# Results for crystals of space group P4/mmm: net spin moment per atom, formation energy, degree of spin polarisation near the Fermi level and density of states near the Fermi level

For 10 crystals of space group P4/mmm, the net spin moment per atom, formation energy, degree of spin polarisation near the Fermi level and density of states near the Fermi level were calculated with AM05, using SIESTA. The results are collected in the following table.

```
crystal    net moment per atom (μB)  formation energy (eV/atom)  degree of spin polarisation (%)  DOS within 0.2 eV of the Fermi level (states/eV per atom)
Sr2TaRuO6                      0.10                       −2.57                             24.6                                                       0.30
MnFe4Co3                       2.03                        0.03                              8.2                                                       0.96
Fe4Co3Pt                       2.05                       −0.04                             54.7                                                       0.72
Ba2NbFeO6                      0.40                       −2.63                             42.4                                                       0.25
CrInCN                         0.60                        0.76                             58.0                                                       0.57
K2FeCuBr6                      0.41                       −1.02                             54.6                                                       0.63
SrFeNO2                        0.41                       −1.41                             12.5                                                       0.42
Fe4Co3Pd                       2.05                        0.00                             58.1                                                       0.69
K2FeCuCl6                      0.42                       −1.23                             52.9                                                       0.54
Fe4Co3Ni                       2.10                        0.01                             70.9                                                       1.01
```

In most cases, a crystal with a higher density of states near the Fermi level than another also had a larger net spin moment per atom. An exception was found in MnFe4Co3 and Fe4Co3Pd. Although the density of states near the Fermi level was higher for MnFe4Co3 (0.96 states/eV per atom) than for Fe4Co3Pd (0.69 states/eV per atom), the net spin moment per atom of MnFe4Co3 was smaller: 2.03 μB against 2.05 μB.